This entry gives surface energy and mean nearest-neighbour distance for 14 films with (0001) faces. The values come from PET-OMat-S calculations in UPET 0.3.1.

```
crystal       crystal structure    film  surface energy (J/m²)  mean nearest-neighbour distance (Å)
Al2S3(0001)                R-3c   5.4 Å                   0.36                                 2.25
La2O3(0001)               P-3m1   6.0 Å                   0.65                                 2.43
WSi2(0001)               P6_422   4.4 Å                   1.91                                 2.52
Cu(0001)                    hcp  12.6 Å                   1.40                                 2.55
Mn3Sn(0001)            P6_3/mmc   8.6 Å                   1.29                                 2.57
Li3Al2(0001)               R-3m  14.1 Å                   1.80                                 2.67
Ga(0001)                   R-3m  12.3 Å                   0.67                                 2.69
Pt2Sn3(0001)           P6_3/mmc   6.5 Å                   0.65                                 2.73
Ti3Sn(0001)            P6_3/mmc   4.8 Å                   1.33                                 2.76
ScAu3(0001)            P6_3/mmc   4.8 Å                   0.91                                 2.79
LaCl3(0001)              P6_3/m   6.5 Å                   0.34                                 2.81
Ag(0001)               P6_3/mmc  16.9 Å                   0.70                                 2.93
Mg3Cd(0001)            P6_3/mmc  10.1 Å                   0.52                                 3.12
Zr(0001)                    hcp  10.3 Å                   1.82                                 3.14
```

There is no clear link between surface energy and mean nearest-neighbour distance here. For surface energy, the top value is 1.91 J/m², for WSi2(0001). The bottom value is 0.34 J/m², for LaCl3(0001).